For 11 films with (110) faces we have calculated the minimum direct gap and ionisation energy with LDA, using VASP, and the results are collected in the following table. The geometries entering these calculations come from a prior relaxation with PBE.

| crystal | crystal structure | film | minimum direct gap (eV) | ionisation energy (eV) |
|---|---|---|---|---|
| SiO2(110) | C222_1 | 4.4 Å | 5.3 | 8.66 |
| GeO2(110) | rutile | 15.9 Å | 1.2 | 8.13 |
| BN(110) | zinc blende | 5.1 Å | 3.2 | 6.77 |
| CdS(110) | zinc blende | 6.3 Å | 1.6 | 6.13 |
| LiInTe2(110) | I-42d | 9.2 Å | 1.6 | 5.80 |
| AlAs(110) | zinc blende | 8.1 Å | 1.6 | 5.56 |
| GaP(110) | zinc blende | 9.7 Å | 1.5 | 5.51 |
| CdPdO2(110) | Pmna | 5.3 Å | 0.7 | 5.51 |
| Si3GeC2(110) | C222_1 | 13.7 Å | 0.7 | 4.93 |
| SiGe(110) | zinc blende | 9.9 Å, H-capped | 1.0 | 4.65 |
| Ca3BN3(110) | P4/mmm | 5.1 Å | 0.9 | 3.24 |

The table suggests that the minimum direct gap generally follows the ionisation energy: crystals whose ionisation energy is higher mostly have a minimum direct gap that is larger too. GeO2(110) is one case that doesn't fit. Its ionisation energy of 8.13 eV is higher than the 5.80 eV of LiInTe2(110). Its minimum direct gap of 1.2 eV is smaller than the 1.6 eV of LiInTe2(110).